Each row is one of 15 films that contain strontium. The columns hold the density of states near the Fermi level and work function. We calculated them in VASP with r2SCAN. Before these calculations, the structures had been relaxed with PBEsol.

| crystal | crystal structure | film | DOS within 0.2 eV of the Fermi level (states/eV per atom) | work function (eV) |
|---|---|---|---|---|
| SrPdAs(11-20) | P6_3/mmc | 8.5 Å | 0.78 | 3.74 |
| SrCu2Sb2(100) | P4/nmm | 9.0 Å | 0.39 | 4.08 |
| SrAl2(11-20) | P6/mmm | 9.3 Å | 0.66 | 3.73 |
| SrGaCu2(11-20) | R-3m | 6.3 Å | 0.63 | 3.49 |
| Sr5Mg(10-10) | R32 | 8.1 Å | 1.17 | 2.62 |
| SrMn2P2(11-20) | P-3m1 | 5.7 Å | 0.49 | 3.02 |
| SrRu2As2(100) | I4/mmm | 8.3 Å | 0.69 | 3.99 |
| SrCo2P2(101) | I4/mmm | 10.6 Å | 0.54 | 4.43 |
| SrCo2As2(101) | I4/mmm | 7.4 Å | 0.43 | 4.02 |
| SrPd2Ge2(100) | I4/mmm | 4.4 Å | 0.60 | 3.71 |
| Sr2Mg(10-10) | – | 11 Å, Mg at the surface | 1.12 | 2.91 |
| SrRuO3(001) | Pnma | 8.3 Å | 0.85 | 4.61 |
| SrCaSi4(11-20) | – | 8 Å, Sr at the surface | 0.32 | 3.36 |
| SrSnP(100) | P4/nmm | 6.5 Å | 0.24 | 3.34 |
| Sr2CdPt2(100) | Immm | 9.1 Å | 0.45 | 2.95 |

Of all crystals here, SrRuO3(001) has the largest work function: 4.61 eV. Sr5Mg(10-10) has the smallest work function: 2.62 eV. Sort the crystals by the work function, and the density of states near the Fermi level shows no clear pattern.